### Table of distance to the site's neighbours, gap between filled and empty levels and change in volume per atom: point defects in crystals that contain zinc

We ran HSE06 calculations in the unnamed plane-wave code for 11 point defects in crystals that contain zinc, and the table shows the resulting distance to the site's neighbours, gap between filled and empty levels and change in volume per atom.

| crystal | crystal structure | defect | mean distance to neighbours (Å) | gap between filled and empty levels (eV) | change in volume (%) |
|---|---|---|---|---|---|
| ZnAg2SiS4 | Pc | Cd-doped, cell of 32 atoms | 2.52 | 2.8 | 1.66 |
| ZnGeO3 | R3c | S-doped, cell of 40 atoms | 2.19 | 2.7 | 3.66 |
| Mg2ZnSe2S | Cmc2_1 | As-doped, cell of 48 atoms | 2.60 | 1.3 | 0.24 |
| ZrZnN2 | P3m1 | Si-doped, cell of 36 atoms | 2.51 | 1.0 | 2.90 |
| Zn2GeSnAs4 | I-4 | Pb-doped, cell of 40 atoms | 2.68 | 0.7 | 0.50 |
| ZnGeSb2 | I-42d | Cd-doped, cell of 32 atoms | 2.77 | 0.4 | 1.25 |
| ZnGa2O4 | spinel | B-doped, cell of 56 atoms | 1.57 | 0.0 | -1.26 |
| ZnAg2GeTe4 | I-4 | Ga-doped, cell of 32 atoms | 2.63 | 0.0 | -0.37 |
| ZnSnO3 | R-3 | 7.14% Ta | 2.00 | 0.0 | 0.67 |
| Mg2Zn2Hg3Te7 | Cm | 7.14% Sb | 2.73 | 0.0 | -0.21 |
| ZnTe | wurtzite | Pd-doped, cell of 36 atoms | 2.64 | 0.0 | -0.41 |

There is a general trend in the table for the gap between filled and empty levels to be larger where the change in volume per atom is larger. The trend does not hold for Cd-doped ZnGeSb2 and As-doped Mg2ZnSe2S. Cd-doped ZnGeSb2 has a larger change in volume per atom than As-doped Mg2ZnSe2S (1.25 % and 0.24 %). Its gap between filled and empty levels of 0.4 eV is still smaller than the 1.3 eV of As-doped Mg2ZnSe2S. If you split the table, the 3 crystals that contain tellurium come to a mean gap between filled and empty levels of 0.0 eV, compared with 1.1 eV for the rest.